Below, 9 crystals that contain selenium are listed together with their volumes per atom, which were obtained from PET-OMAD-S calculations in UPET. It should be kept in mind that the mean atomic mass is given by the formula alone.

| crystal | volume per atom (Å³) | mean atomic mass (u) |
|---|---|---|
| Mg3ZnSe2S2 (C2) | 23.4 | 45.04 |
| Ge2SnTeSe2 (Imm2) | 24.8 | 91.59 |
| MgCd2TeSe2 (P3m1) | 29.6 | 89.11 |
| HgPb3Se4 (R3m) | 35.1 | 142.26 |
| Cd6Hg2Se5S3 (R3m) | 21.5 | 97.92 |
| WSnTeSe3 (C2/m) | 27.0 | 111.18 |
| MgCd4Te3Se2 (I-4m2) | 31.2 | 101.47 |
| Sn2SeS3 (Imm2) | 23.7 | 68.76 |
| Pd4SeS7 (R3) | 17.1 | 60.76 |

For HgPb3Se4 a volume per atom of 35.1 Å³ was obtained, the largest in the set, and for Pd4SeS7 one of 17.1 Å³, the smallest. Crystals with a higher mean atomic mass tend to have a larger volume per atom as well. An exception is found in Cd6Hg2Se5S3 and MgCd2TeSe2: the mean atomic mass of Cd6Hg2Se5S3 is higher (97.92 u against 89.11 u), yet its volume per atom is smaller (21.5 Å³ against 29.6 Å³). For the 4 entries that contain sulfur, the mean volume per atom comes to 21.4 Å³. The other entries give a mean of 29.5 Å³. Some of these crystals exist only on paper, and calculations of this kind do not show whether all of them can be made.